Calculated values for crystals of three elements: maximum zone-centre phonon frequency without LO shift and elastic constant C33

For 13 crystals of three elements, the maximum zone-centre phonon frequency without LO shift and elastic constant C33 were computed with the unnamed plane-wave code using r2SCAN. The values are collected in the table below.

```
crystal            max. phonon at Γ, no LO shift (cm⁻¹)  C33 (GPa)
WMoO6 (P4/mmm)                                     1011      631.0
HfSiC2 (P6_3mc)                                     857      283.1
VMoC (I-4m2)                                        783      233.4
ScAl3O6 (R3)                                        732      380.8
TaNb3N4 (P-6m2)                                     674      673.7
Al2PN (P3m1)                                        661      276.9
Y3AlO6 (R3)                                         655      183.3
Nb2SnC (P6_3/mmc)                                   622      272.4
Al3CuAg (P3m1)                                      340      204.2
InAuPd2 (P-3m1)                                     215      251.4
LaScPb (I4/mmm)                                     201      115.6
GaAgTe2 (I-42d)                                     201       58.7
Cd4TeSe3 (P3m1)                                     193       77.5
```

Of the crystals listed, WMoO6 has the highest maximum zone-centre phonon frequency without LO shift, at 1011 cm⁻¹, and Cd4TeSe3 the lowest, at 193 cm⁻¹. The table shows a general tendency for the elastic constant C33 to rise with the maximum zone-centre phonon frequency without LO shift, even if individual crystals depart from it. Counter to this trend, the maximum zone-centre phonon frequency without LO shift of HfSiC2 (857 cm⁻¹) is higher than that of TaNb3N4 (674 cm⁻¹), and yet the elastic constant C33 of HfSiC2 (283.1 GPa) is lower than that of TaNb3N4 (673.7 GPa).